Each row gives maximum zone-centre phonon frequency without LO shift, density, mean nearest-neighbour distance and minimum optical phonon frequency for one of 6 crystals that contain nickel. The numbers were calculated with SevenNet-0, using SevenNet.

```
crystal	structure	max. phonon at Γ, no LO shift (cm⁻¹)	density (g/cm³)	mean nearest-neighbour distance (Å)	min. optical phonon at Γ (cm⁻¹)
NiPdRu2Si4	Pm	360.4	7.3	2.4145	90.65
Fe2Ni9Pt	P-3m1	281.2	10.2	2.4785	82.90
NiPtGe	Pm	273.5	12.6	2.4125	41.81
NiW2	fluorite	250.2	14.9	2.4895	81.63
VNiPt	C2/c	245.0	13.0	2.5482	-70.43
MnNi2Ge	Heusler	214.3	8.4	2.5096	110.72
```

The highest density in the table belongs to NiW2, at 14.9 g/cm³. The lowest belongs to NiPdRu2Si4, at 7.3 g/cm³. The minimum optical phonon frequency and the density tend to move in opposite directions. An example against the trend: NiW2 has a minimum optical phonon frequency of 81.63 cm⁻¹, NiPtGe one of 41.81 cm⁻¹. The density of NiW2 is 14.9 g/cm³, which is higher than 12.6 g/cm³ for NiPtGe. Negative values in the phonon table stand for imaginary frequencies. An imaginary frequency means the structure is not stable in this form.